For 10 crystals of space group Amm2 that contain sulfur, the table gives the band gap and formation energy as calculated with PBE. The calculations were run in VASP 6.6.1.

```
crystal       band gap (eV)  formation energy (eV/atom)
K5LiS6                  1.4                     −0.8795
CsNa2S3                 1.3                     −0.8014
RbNa2S3                 1.2                     −0.8202
Ga4Au4TeSe6S            0.6                     −0.2174
NaLaTi2S6               0.2                     −1.3682
ZrHfTi2S8               0.2                     −1.1106
Cu3CS                   0.0                      0.5327
CdHg3SeS3               0.0                     −0.2547
Ba2Zr2Se5S              0.0                     −1.6356
ZrTi3S5O3               0.0                     −1.8226
```

The 3 crystals that contain zirconium have a mean band gap of 0.1 eV, the others one of 0.7 eV. The formation energy does not follow the band gap in any obvious pattern here.